Calculated work function, mean nearest-neighbour distance and surface energy of films that contain gold

The following 16 films that contain gold are listed with their work function, mean nearest-neighbour distance and surface energy, as calculated with PBEsol in the program Quantum ESPRESSO 7.5.

| crystal | crystal structure | film | work function (eV) | mean nearest-neighbour distance (Å) | surface energy (J/m²) |
|---|---|---|---|---|---|
| AuSn4(110) | Ccce | 8.5 Å | 4.153 | 2.79 | 0.52 |
| CuAu2(0001) | P-3m1 | 19.8 Å | 4.982 | 2.65 | 0.85 |
| Hf2Au(001) | I4/mmm | 5.8 Å | 4.042 | 2.89 | 2.87 |
| MnAu4(110) | I4/m | 9.1 Å | 4.986 | 2.74 | 1.44 |
| SrAuSi3(100) | I4mm | 6.6 Å | 4.014 | 2.63 | 0.89 |
| CuAuSn2(010) | Imm2 | 5.2 Å | 4.437 | 2.64 | 1.13 |
| CuAgAuSn(11-20) | P3m1 | 6.3 Å | 4.412 | 2.57 | 0.84 |
| Mn2CoAu(110) | P4/mmm | 8.4 Å | 4.680 | 2.49 | 1.87 |
| AgAu3(111) | Cu3Au type | 9.4 Å | 5.072 | 2.86 | 1.03 |
| LaAu2(10-11) | P6/mmm | 10.8 Å | 3.276 | 2.85 | 0.85 |
| In4Au(100) | C2/m | 6.1 Å | 4.017 | 2.82 | 0.52 |
| Ca3Au(010) | Pnma | 9.7 Å | 2.704 | 2.98 | 0.55 |
| CuAu2Pt3(100) | C2/m | 8.5 Å | 5.409 | 2.66 | 1.91 |
| Na2Au(101) | I4/mcm | 8.8 Å | 2.807 | 2.89 | 0.41 |
| NiAu(001) | C2/m | 8.6 Å | 5.285 | 2.52 | 1.59 |
| TiAu4(100) | I4/m | 9.7 Å | 5.124 | 2.75 | 1.89 |

Among these crystals, the work function is largest for CuAu2Pt3(100) and smallest for Ca3Au(010), at 5.409 eV and 2.704 eV respectively. Crystals with a higher surface energy tend to have a larger work function as well.

One counterexample is Hf2Au(001), whose surface energy of 2.87 J/m² is higher than that of AgAu3(111) (1.03 J/m²), although its work function, 4.042 eV, is smaller than the 5.072 eV of AgAu3(111). The surface energy does not settle the work function, as CuAgAuSn(11-20) and LaAu2(10-11) show. Their surface energy is close (0.84 J/m² against 0.85 J/m²), while their work function is 4.412 eV against 3.276 eV.